Calculated mean nearest-neighbour distance and density of crystals of space group R3m

This table gives mean nearest-neighbour distance and density for 10 crystals of space group R3m. Calculations done in MACE at the MACE-MPA-0 level. Not computed: mean atomic mass. It is fixed by the formula.

```json
[
  {"crystal": "Ti2O3", "mean nearest-neighbour distance (Å)": 1.993, "density (g/cm³)": 4.316, "mean atomic mass (u)": 28.75},
  {"crystal": "MgCu4S5", "mean nearest-neighbour distance (Å)": 2.292, "density (g/cm³)": 3.840, "mean atomic mass (u)": 43.88},
  {"crystal": "Cu4PbP10", "mean nearest-neighbour distance (Å)": 2.252, "density (g/cm³)": 4.569, "mean atomic mass (u)": 51.41},
  {"crystal": "Zn5CdS6", "mean nearest-neighbour distance (Å)": 2.369, "density (g/cm³)": 4.135, "mean atomic mass (u)": 52.64},
  {"crystal": "CoNiSi2As2", "mean nearest-neighbour distance (Å)": 2.414, "density (g/cm³)": 6.042, "mean atomic mass (u)": 53.94},
  {"crystal": "Al6GaBiAs6", "mean nearest-neighbour distance (Å)": 2.491, "density (g/cm³)": 4.304, "mean atomic mass (u)": 63.58},
  {"crystal": "SrHfCO", "mean nearest-neighbour distance (Å)": 2.355, "density (g/cm³)": 8.267, "mean atomic mass (u)": 73.53},
  {"crystal": "MgZnTeSe", "mean nearest-neighbour distance (Å)": 2.618, "density (g/cm³)": 4.244, "mean atomic mass (u)": 74.06},
  {"crystal": "Ga6InAs7", "mean nearest-neighbour distance (Å)": 2.496, "density (g/cm³)": 5.120, "mean atomic mass (u)": 75.54},
  {"crystal": "Tl3SbS3", "mean nearest-neighbour distance (Å)": 2.710, "density (g/cm³)": 6.516, "mean atomic mass (u)": 118.73}
]
```

Sorting by mean atomic mass roughly sorts by mean nearest-neighbour distance too. A higher mean atomic mass mostly goes with a larger mean nearest-neighbour distance. Not all pairs follow. For SrHfCO, mean atomic mass is 73.53 u and mean nearest-neighbour distance is 2.355 Å. For CoNiSi2As2, mean atomic mass is 53.94 u and mean nearest-neighbour distance is 2.414 Å. So the higher mean atomic mass comes with the smaller mean nearest-neighbour distance here. Largest value of mean nearest-neighbour distance is for Tl3SbS3 (2.710 Å). Smallest is for Ti2O3 (1.993 Å). Whether each of these crystals can be made is open. These calculations don't answer it, and some crystals exist only on paper.